The table below gives the density and volume per atom of 10 elemental crystals. All values were obtained from HSE06 calculations carried out in the unnamed plane-wave code.

```json
[
  {"crystal": "In (bcc)", "density (g/cm³)": 7.1, "volume per atom (Å³)": 27.0},
  {"crystal": "In (fcc)", "density (g/cm³)": 7.1, "volume per atom (Å³)": 26.8},
  {"crystal": "As (R-3m)", "density (g/cm³)": 5.8, "volume per atom (Å³)": 21.6},
  {"crystal": "Pb (diamond)", "density (g/cm³)": 8.0, "volume per atom (Å³)": 43.1},
  {"crystal": "Bi (fcc)", "density (g/cm³)": 11.2, "volume per atom (Å³)": 30.9},
  {"crystal": "Hf (bcc)", "density (g/cm³)": 13.1, "volume per atom (Å³)": 22.6},
  {"crystal": "In (hcp)", "density (g/cm³)": 7.2, "volume per atom (Å³)": 26.5},
  {"crystal": "Al (bcc)", "density (g/cm³)": 2.7, "volume per atom (Å³)": 16.8},
  {"crystal": "C (P6_3/mmc)", "density (g/cm³)": 3.6, "volume per atom (Å³)": 5.6},
  {"crystal": "C (diamond)", "density (g/cm³)": 3.6, "volume per atom (Å³)": 5.6}
]
```

Crystals with a higher density generally have a larger volume per atom as well. This tendency is not without exceptions. Hf has a higher density than In (bcc) (13.1 g/cm³ against 7.1 g/cm³), yet its volume per atom is smaller (22.6 Å³ against 27.0 Å³). The density equals the mean atomic mass divided by the volume per atom. With the mass in u and the volume in Å³, multiplying by 1.6605 gives the density in g/cm³. Hf shows the highest density (13.1 g/cm³) and Al the lowest (2.7 g/cm³).